Using VASP at the SCAN level, I obtained the density of states near the Fermi level, density and mean nearest-neighbour distance of 8 crystals that contain germanium, as listed below. Unlike the other columns, the mean atomic mass comes from the formula and not from any calculation.

| crystal | mean atomic mass (u) | DOS within 0.2 eV of the Fermi level (states/eV per atom) | density (g/cm³) | mean nearest-neighbour distance (Å) |
|---|---|---|---|---|
| Pd6SiGe2 (P-6) | 90.21 | 0.203 | 10.2 | 2.4597 |
| LaMoGe3 (P6_3/mmc) | 90.55 | 0.330 | 7.7 | 2.6752 |
| NiPtGe2 (P2_1/m) | 99.76 | 0.342 | 11.4 | 2.3801 |
| Ge5Sn2Pb3 (I-4m2) | 122.22 | 0.132 | 6.6 | 2.6972 |
| AuIrGe2 (Pmn2_1) | 133.61 | 0.305 | 13.5 | 2.4575 |
| GePb (P-3m1) | 139.91 | 0.151 | 7.3 | 2.6640 |
| Pt2Ge (P6_3/mmc) | 154.26 | 0.354 | 16.7 | 2.5229 |
| Pt6SiGe2 (P-6) | 149.31 | 0.183 | 16.7 | 2.4291 |

Crystals with a larger mean nearest-neighbour distance mostly have a lower density. The tendency does not hold for Pt2Ge and NiPtGe2: although the mean nearest-neighbour distance of Pt2Ge (2.5229 Å) is larger than that of NiPtGe2 (2.3801 Å), the density of Pt2Ge (16.7 g/cm³) is higher than that of NiPtGe2 (11.4 g/cm³). I find the largest mean nearest-neighbour distance for Ge5Sn2Pb3 (2.6972 Å) and the smallest for NiPtGe2 (2.3801 Å).